Mean nearest-neighbour distance, ionisation energy and minimum direct gap of films that contain iodine

Calculated values of mean nearest-neighbour distance, ionisation energy and minimum direct gap are given below for 17 films that contain iodine. All were obtained with PBE using VASP.

<table>
<tr><th>crystal</th><th>crystal structure</th><th>film</th><th>mean nearest-neighbour distance (Å)</th><th>ionisation energy (eV)</th><th>minimum direct gap (eV)</th></tr>
<tr><td>Li4ICl3(10-10)</td><td>–</td><td>14 Å, I at the surface</td><td>2.41</td><td>5.685</td><td>3.489</td></tr>
<tr><td>CsI(110)</td><td>rock salt</td><td>11.1 Å</td><td>3.80</td><td>5.154</td><td>3.462</td></tr>
<tr><td>KI(110)</td><td>CsCl type</td><td>12.3 Å</td><td>3.70</td><td>5.040</td><td>3.040</td></tr>
<tr><td>CsRb2I3(110)</td><td>–</td><td>10 Å, Rb at the surface</td><td>3.91</td><td>5.060</td><td>2.992</td></tr>
<tr><td>KTlI2(110)</td><td>P4/mmm</td><td>15.3 Å</td><td>3.62</td><td>5.254</td><td>2.619</td></tr>
<tr><td>KIO4(001)</td><td>I4_1/a</td><td>9.7 Å</td><td>1.98</td><td>7.837</td><td>2.496</td></tr>
<tr><td>CsTl2I3(110)</td><td>–</td><td>10 Å, Tl at the surface</td><td>3.76</td><td>5.581</td><td>2.117</td></tr>
<tr><td>BiSI(010)</td><td>Pnma</td><td>4.2 Å</td><td>2.77</td><td>6.347</td><td>1.909</td></tr>
<tr><td>Li4IN(11-20)</td><td>R-3m</td><td>5.8 Å</td><td>2.07</td><td>3.692</td><td>1.747</td></tr>
<tr><td>Mg2AsI(11-20)</td><td>R3m</td><td>8.9 Å</td><td>2.61</td><td>5.083</td><td>1.423</td></tr>
<tr><td>AgBiAsI(11-20)</td><td>P3m1</td><td>4.3 Å</td><td>2.59</td><td>4.912</td><td>1.293</td></tr>
<tr><td>Cu3I2Br(100)</td><td>Imm2</td><td>6.3 Å</td><td>2.46</td><td>5.043</td><td>1.260</td></tr>
<tr><td>Ca4TeCI2(010)</td><td>C2/m</td><td>8.3 Å</td><td>2.66</td><td>3.187</td><td>0.941</td></tr>
<tr><td>Cs2SnI4Br2(110)</td><td>Imm2</td><td>13.7 Å</td><td>3.05</td><td>5.792</td><td>0.735</td></tr>
<tr><td>NaAlAsI(110)</td><td>Fmmm</td><td>14.7 Å</td><td>2.69</td><td>4.257</td><td>0.691</td></tr>
<tr><td>Bi4AsTe4I(010)</td><td>C2/m</td><td>8.7 Å</td><td>2.91</td><td>4.909</td><td>0.417</td></tr>
<tr><td>Cs2SnI6(111)</td><td>Fm-3m</td><td>20.9 Å</td><td>3.19</td><td>5.702</td><td>0.408</td></tr>
</table>

Within this set of crystals, the mean nearest-neighbour distance shows no evident dependence on the minimum direct gap. A close match in the minimum direct gap is found between Li4ICl3(10-10) and CsI(110) (3.489 eV and 3.462 eV). Their mean nearest-neighbour distances, 2.41 Å and 3.80 Å, are clearly apart.